## Calculated values of mean nearest-neighbour distance, transverse speed of sound and bulk modulus for crystals of space group Cmmm

Listed below are 10 crystals of space group Cmmm. For each, the mean nearest-neighbour distance, transverse speed of sound and bulk modulus were obtained by calculation with MACE-MPA-0 in MACE.

```
crystal     mean nearest-neighbour distance (Å)  transverse speed of sound (km/s)  bulk modulus (GPa)
CaLiCu4                                   2.586                              2.34               54.75
Ca3ZnO4                                   2.322                              3.50              110.55
YNi4Cu                                    2.497                              2.97              135.87
CeNi4Ge                                   2.502                              2.62              150.61
YTaO4                                     2.037                              3.32              170.87
VGaO4                                     1.910                              4.07              173.73
ZrHfCo4Ge4                                2.432                              2.73              173.77
MnNi5                                     2.497                              3.26              183.65
HfGeO4                                    1.952                              3.66              194.72
ZrV3N4                                    2.079                              3.72              241.16
```

Crystals with a higher transverse speed of sound tend to have a smaller mean nearest-neighbour distance. An exception is MnNi5 compared with ZrHfCo4Ge4. Although MnNi5 has the higher transverse speed of sound, 3.26 km/s against 2.73 km/s, its mean nearest-neighbour distance of 2.497 Å is larger than the 2.432 Å of ZrHfCo4Ge4. The largest mean nearest-neighbour distance in the table belongs to CaLiCu4, with 2.586 Å, and the smallest to VGaO4, with 1.910 Å.